Listed here are 16 crystals that contain ruthenium together with their formation energy, volume per atom and density of states near the Fermi level, each calculated with r2SCAN in the unnamed code.

| crystal | formation energy (eV/atom) | volume per atom (Å³) | DOS within 0.2 eV of the Fermi level (states/eV per atom) |
|---|---|---|---|
| ZrHfRuN3 (P3m1) | -1.194 | 11.037 | 0.34 |
| Al5Ru (Pmmm) | -0.272 | 14.885 | 0.37 |
| Ru2SiGe3 (P3m1) | 0.168 | 16.953 | 0.44 |
| HfRuWC (P-6m2) | -0.308 | 13.782 | 0.44 |
| AlRuWC (P-6m2) | 0.021 | 12.214 | 0.46 |
| ZrNb2RuN4 (P-6m2) | -0.814 | 10.843 | 0.46 |
| TaRuWC (P-6m2) | -0.224 | 13.294 | 0.54 |
| AlCu2Ru (Heusler) | -0.038 | 12.650 | 0.59 |
| RuBiO3 (R3c) | -1.037 | 12.122 | 0.62 |
| Ti2AlRu (P3m1) | -0.274 | 15.735 | 0.78 |
| PtRu5 (R32) | 0.009 | 13.762 | 0.82 |
| LaRu2 (P6/mmm) | -0.014 | 22.759 | 1.00 |
| Ru8W (I4/mmm) | 0.100 | 13.816 | 1.08 |
| RuWGe2 (Heusler) | 0.269 | 14.412 | 1.09 |
| PdRu3 (Cu3Au type) | 0.254 | 13.802 | 1.14 |
| Ru3As (Pm-3n) | 0.565 | 14.168 | 1.61 |

The density of states near the Fermi level ranges from 0.34 states/eV per atom for ZrHfRuN3 to 1.61 states/eV per atom for Ru3As. On the whole, the density of states near the Fermi level is higher where the formation energy is higher, though the tendency is not strict. Comparing Ru2SiGe3 with Ti2AlRu gives a counterexample. The formation energy is higher for Ru2SiGe3 (0.168 eV/atom against -0.274 eV/atom), while the density of states near the Fermi level is lower (0.44 states/eV per atom against 0.78 states/eV per atom). The 3 crystals that contain carbon have a mean density of states near the Fermi level of 0.48 states/eV per atom, the remaining ones a mean of 0.80 states/eV per atom.